The following table gathers 17 films that contain oxygen, together with their surface energy and ionisation energy as calculated at the PBEsol level in Quantum ESPRESSO.

\begin{tabular}{lrrrr}
\hline
crystal & crystal structure & film & surface energy (J/m²) & ionisation energy (eV) \\
\hline
Mg4ZnO5(110) & I4/m & 4.7 Å & 1.813 & 4.71 \\
IrWO4(100) & P-42\_1m & 9.2 Å & 1.311 & 5.35 \\
InHO2(100) & Pmn2\_1 & 9.9 Å & 1.238 & 6.54 \\
In2O3(0001) & R-3c & 19.3 Å & 1.209 & 6.40 \\
LaGaO3(100) & Pnma & 11.0 Å & 1.190 & 6.00 \\
PbO2(100) & Pbcn & 7.6 Å & 1.156 & 7.78 \\
GaAgO2(11-20) & R-3m & 4.5 Å & 1.110 & 5.33 \\
SiGeO4(010) & Cmmm & 12.3 Å & 1.100 & 7.81 \\
NbVO4(110) & I4\_1md & 4.7 Å & 1.055 & 5.08 \\
InCuO2(11-20) & P6\_3/mmc & 8.3 Å & 0.952 & 4.58 \\
TaAlO4(001) & C2/m & 6.2 Å & 0.881 & 6.88 \\
V2O5(010) & Pmmn & 11.7 Å & 0.695 & 6.66 \\
TiO2(110) & C2/m & 10.7 Å & 0.693 & 7.34 \\
LaZnSbO(100) & P4/nmm & 4.2 Å & 0.683 & 3.57 \\
GeO2(100) & P4\_12\_12 & 5.0 Å & 0.488 & 8.42 \\
ZrTiO4(110) & Pmc2\_1 & 3.6 Å & 0.414 & 7.43 \\
RbKCu2O4(010) & Amm2 & 9.4 Å & 0.224 & 3.59 \\
\hline
\end{tabular}

The surface energy and the ionisation energy do not appear to be related in any clear way for these crystals.